# Table of crystals of three elements with Poisson's ratio and Young's modulus

The table holds 9 crystals of three elements. It lists their Poisson's ratio and Young's modulus. VASP was used to compute these with r2SCAN.

```
crystal,structure,Poisson's ratio,Young's modulus (GPa)
NiRuSi,half-Heusler,0.485,18.3
CdHg4S5,Imm2,0.382,41.6
MnPtSb,half-Heusler,0.361,99.1
SrCd2Bi2,P-3m1,0.315,41.2
CsGaS2,C2/c,0.288,21.0
In4As3P,Pmm2,0.285,78.3
GeSnO4,Cmmm,0.280,304.3
ZrSeO,P4/nmm,0.274,204.8
YIn3N4,Pm-3m,0.243,269.7
```

Of all crystals here, NiRuSi has the highest Poisson's ratio. Its value is 0.485. The lowest Poisson's ratio is that of YIn3N4, at 0.243. The Young's modulus mostly falls as the Poisson's ratio grows. A few crystals may break this pattern. CdHg4S5 and CsGaS2 go against this tendency. CdHg4S5 has the higher Poisson's ratio, 0.382 against 0.288. Yet its Young's modulus is higher, 41.6 GPa against 21.0 GPa. Compare In4As3P with GeSnO4. Their Poisson's ratios are close, 0.285 and 0.280. Their Young's moduli are not, 78.3 GPa and 304.3 GPa.